8 films that contain copper with their density of states near the Fermi level and work function, calculated with PBE in VASP.

| crystal | crystal structure | film | DOS within 0.2 eV of the Fermi level (states/eV per atom) | work function (eV) |
|---|---|---|---|---|
| ScCu3(100) | I4/mmm | 5.9 Å | 0.6 | 3.80 |
| BaGaCu2(11-20) | R-3m | 4.3 Å | 0.9 | 2.89 |
| MgCu2O3(010) | Pmmn | 9.5 Å | 0.4 | 5.48 |
| Ni2Cu2Ag2SnSb(110) | – | 9 Å, Sb at the surface | 0.4 | 4.29 |
| Al3NiCu(11-20) | P3m1 | 6.2 Å | 0.4 | 4.56 |
| TiNiCu(110) | I4mm | 8.9 Å | 0.6 | 4.48 |
| Cu2Ir(0001) | – | 13 Å, Ir at the surface | 0.8 | 5.73 |
| CuPt(11-20) | R-3m | 8.2 Å | 0.9 | 4.92 |

Density of states near the Fermi level shows no clear dependence on work function among these crystals.